### Results for crystals that contain titanium: band gaps

We calculate band gaps for 8 crystals that contain titanium with PBE, running GPAW 26.7.0, and list the results below. Before these calculations, another method, r2SCAN, relaxes the crystal structures. Mean atomic mass needs no calculation. The formula fixes it.

```
crystal,structure,band gap (eV),mean atomic mass (u)
TiSi2O6,C2,4.34,22
ZrHfTi2O8,C222,2.14,41
ZrHfTiO6,P3m1,1.92,46
Sr3HfTi2O9,P4/mmm,1.86,45
TiWSi4,Cmmm,0.00,57
Ti2TaNbSi4,Pmm2,0.00,60
ZrTiSi2,Pmc2_1,0.00,49
Ti3NbSi2Ge2,Pmm2,0.00,55
```

The 4 crystals that contain oxygen have a mean band gap of 2.56 eV. The others average 0.00 eV. The mean atomic mass and the band gap tend to move in opposite directions: a higher mean atomic mass usually comes with a smaller band gap. ZrHfTiO6 and Sr3HfTi2O9 do not fit the tendency. With the higher mean atomic mass (46 u against 45 u), ZrHfTiO6 still has the larger band gap (1.92 eV against 1.86 eV). Calculations of this kind leave open whether every crystal here can be made. Some of them exist only on paper.